### Calculated density of states near the Fermi level, formation energy and volume per atom of crystals that contain tantalum

Using VASP 6.6.1 and PBEsol, we calculated the density of states near the Fermi level, formation energy and volume per atom for 12 crystals that contain tantalum, and the table shows the results.

```
crystal	structure	DOS within 0.2 eV of the Fermi level (states/eV per atom)	formation energy (eV/atom)	volume per atom (Å³)
BaTaO3	cubic perovskite	0.229	-2.9858	13.514
TaPb2BiO6	P4/mmm	0.195	-1.5636	15.015
HfTaN	P31m	0.394	-1.2586	13.896
Ta4Nb2N3	Cm	0.365	-1.0827	13.139
Hf4TaC5	I4/mmm	0.185	-0.9775	11.925
TiTa4Ru5	P4/mmm	0.879	-0.3813	15.197
TaW2B6	P6/mmm	0.446	-0.3137	8.821
TaWSiC	C2/m	0.402	-0.2213	12.868
TaNb3Bi2As2	Cm	0.285	-0.2000	19.667
TaMo2	CdI2 type	0.503	-0.1132	16.013
TaRu6W	P4/mmm	1.014	-0.1031	14.128
HfTa	P-3m1	1.495	0.2489	19.601
```

No crystal in the table exceeds the density of states near the Fermi level of HfTa, at 1.495 states/eV per atom, and none falls below that of Hf4TaC5, at 0.185 states/eV per atom. Here density of states near the Fermi level and formation energy go hand in hand. Where the density of states near the Fermi level is higher, the formation energy is usually higher too. The trend does not hold for TiTa4Ru5 and TaNb3Bi2As2. With 0.879 states/eV per atom against 0.285 states/eV per atom, TiTa4Ru5 is the one whose density of states near the Fermi level is higher, but its formation energy is lower (-0.3813 eV/atom against -0.2000 eV/atom). The comparison of BaTaO3 with Hf4TaC5 also goes against the trend. The density of states near the Fermi level of BaTaO3 is higher (0.229 states/eV per atom versus 0.185 states/eV per atom), while its formation energy (-2.9858 eV/atom) is lower than that of Hf4TaC5 (-0.9775 eV/atom).